# Crystals that contain chlorine: static permittivity and band gap

For 15 crystals that contain chlorine, the static permittivity and band gap given here were calculated with PBE+D3(BJ), using Quantum ESPRESSO.

| crystal | structure | static relative permittivity | band gap (eV) |
|---|---|---|---|
| AuCl | I4_1/amd | 6.0 | 1.5 |
| CdCl2 | fluorite | 19.4 | 1.6 |
| AuCl | P4_2/ncm | 6.0 | 1.9 |
| LaTeCl | P6_3mc | 12.9 | 2.2 |
| SnPbCl6 | R3 | 9.0 | 2.5 |
| SrHCl | P4/nmm | 8.8 | 4.0 |
| MgCl2 | Pmma | 12.9 | 4.4 |
| BaCl2 | P-62m | 11.7 | 4.6 |
| Ca2BrCl3 | P3m1 | 5.5 | 4.9 |
| BaCl2 | Pnma | 10.3 | 5.1 |
| KCl | rock salt | 4.9 | 5.3 |
| BaCl2 | fluorite | 7.6 | 5.7 |
| AlClO | Pmmn | 6.7 | 5.7 |
| BeCl2 | CdI2 type | 36.2 | 5.8 |
| BeCl2 | Ibam | 3.6 | 6.5 |

The static permittivity does not appear to follow the band gap in any systematic way for the crystals listed here. For AlClO and BeCl2 (CdI2 type) the band gap is nearly identical (5.7 eV and 5.8 eV), while the static permittivity differs noticeably (6.7 and 36.2).